**Bulk modulus and elastic constant C44 for a set of crystals of two elements**

Each of the 8 crystals of two elements in the table was calculated with RPBE using VASP, and the columns give their bulk modulus and elastic constant C44.

```
crystal             bulk modulus (GPa)  C44 (GPa)
WN2 (P-6m2)                      347.9     222.45
NbAs (I4_1md)                    153.8      82.31
ZnAu (CsCl type)                 102.1      40.81
ZnCu (CsCl type)                 100.9      76.55
YS (rock salt)                    87.5      21.94
SiGe (zinc blende)                69.7      64.88
GaAs (zinc blende)                51.3      46.25
SnTe (rock salt)                  36.7      16.18
```

The highest bulk modulus in the table belongs to WN2 (347.9 GPa), the lowest to SnTe (36.7 GPa). On the whole, the bulk modulus is higher where the elastic constant C44 is higher. The trend does not hold for SiGe and ZnAu. With 64.88 GPa, SiGe has the higher elastic constant C44 (against 40.81 GPa for ZnAu), but its bulk modulus is lower: 69.7 GPa against 102.1 GPa. A further exception is found for GaAs and YS. The elastic constant C44 of GaAs is higher (46.25 GPa against 21.94 GPa), yet its bulk modulus is lower (51.3 GPa against 87.5 GPa).